This table gives the defect formation energy and maximum shift of a host atom of 12 point defects in crystals that contain ruthenium. All values were calculated with PET-OMat-S using UPET.

| crystal | crystal structure | defect | defect formation energy (eV) | max. shift of a host atom (Å) |
|---|---|---|---|---|
| IrRu | R-3m | Ru-on-Ir antisite, cell of 32 atoms | 0.1 | 0.01 |
| TiNbAl2Ru4 | R-3m | Ti-on-Nb antisite, cell of 32 atoms | -0.4 | 0.02 |
| RuMo | WC type | Mo-on-Ru antisite, cell of 36 atoms | 0.8 | 0.04 |
| LaAl2Ru2B | P4/mmm | Ru-on-Al antisite, cell of 24 atoms | 2.1 | 0.08 |
| Co7RuSi8 | R3 | Si vacancy (site 4 of 4), cell of 31 atoms | 2.4 | 0.10 |
| Al2NiRu | P4/mmm | Al-on-Ru antisite, cell of 32 atoms | 1.3 | 0.10 |
| V15Ru | Pm-3m | V vacancy (site 4 of 4), cell of 31 atoms | 2.6 | 0.11 |
| Al4CuRu | I422 | Ru-on-Cu antisite, cell of 24 atoms | -0.4 | 0.12 |
| Nb7Ru | I4/mmm | Nb vacancy (site 3 of 3), cell of 31 atoms | 3.1 | 0.13 |
| RuS2 | Pa-3 | S-on-Ru antisite, cell of 24 atoms | 5.2 | 0.14 |
| YRu2Si2 | I4/mmm | Y-on-Ru antisite, cell of 25 atoms | 3.1 | 0.27 |
| RuP2 | Pnnm | P vacancy, cell of 23 atoms | 3.2 | 0.33 |

There is a general tendency for the maximum shift of a host atom to be larger when the defect formation energy is higher. This does not hold for the Ru-on-Al antisite in LaAl2Ru2B and the Ru-on-Cu antisite in Al4CuRu. Although the defect formation energy of the Ru-on-Al antisite in LaAl2Ru2B is higher (2.1 eV compared with -0.4 eV), its maximum shift of a host atom of 0.08 Å is smaller than the 0.12 Å of the Ru-on-Cu antisite in Al4CuRu. The smallest maximum shift of a host atom in this set is that of the Ru-on-Ir antisite in IrRu (0.01 Å), and the largest is that of the P vacancy in RuP2 (0.33 Å). All defects considered here are neutral. I give their energies for atoms exchanged with the pure elements.